Computed band gap and effective hole mass for a set of crystals that contain zirconium

We report the band gap and effective hole mass of 8 crystals that contain zirconium, calculated at the PBE level with CP2K. The geometries used here were obtained from earlier relaxations with PBEsol.

```
crystal     structure  band gap (eV)  hole mass (mₑ)
Zr2GeSnO8        Pmm2           0.98            1.39
Ba3ZrSn2O9     P4/mmm           1.36            1.28
ZrSnPb2O6        I4mm           2.30            0.62
Zr2TiPb3O9         Pm           2.53            0.54
ZrCdO3            R3c           2.67            2.32
BaZrSnPbO6       Pmmm           3.14            0.60
Ba2ZrHfO6       Fm-3m           3.34            1.14
ZrHfGeSnO8        I-4           3.54            2.84
```

No clear relationship between the band gap and the effective hole mass emerges from this table. The band gap is largest for ZrHfGeSnO8, at 3.54 eV, and smallest for Zr2GeSnO8, at 0.98 eV.